The table holds 6 films that contain arsenic with their maximum atomic spin moment and density of states near the Fermi level, all calculated with LDA using SIESTA 5.4.2.

| crystal | crystal structure | film | max. spin moment of an atom (μB) | DOS within 0.2 eV of the Fermi level (states/eV per atom) |
|---|---|---|---|---|
| CaMn2AsP(11-20) | P3m1 | 3.7 Å | 2.93 | 0.7 |
| CrPtSbAs(10-10) | – | 7 Å, As at the surface | 3.10 | 0.5 |
| LiFeAs(100) | – | 8 Å, Li at the surface | 1.97 | 0.7 |
| NaLiFe2As2(100) | – | 8 Å, Na at the surface | 1.82 | 0.6 |
| LiFe2AgAs2(100) | – | 8 Å, Ag at the surface | 2.11 | 0.8 |
| LiCdFe2As2(100) | – | 8 Å, Cd at the surface | 2.06 | 0.7 |

The maximum atomic spin moment of CrPtSbAs(10-10), 3.10 μB, is the largest maximum atomic spin moment here, while that of NaLiFe2As2(100), 1.82 μB, is the smallest maximum atomic spin moment. Sorting by the maximum atomic spin moment does not bring the density of states near the Fermi level into any recognisable order.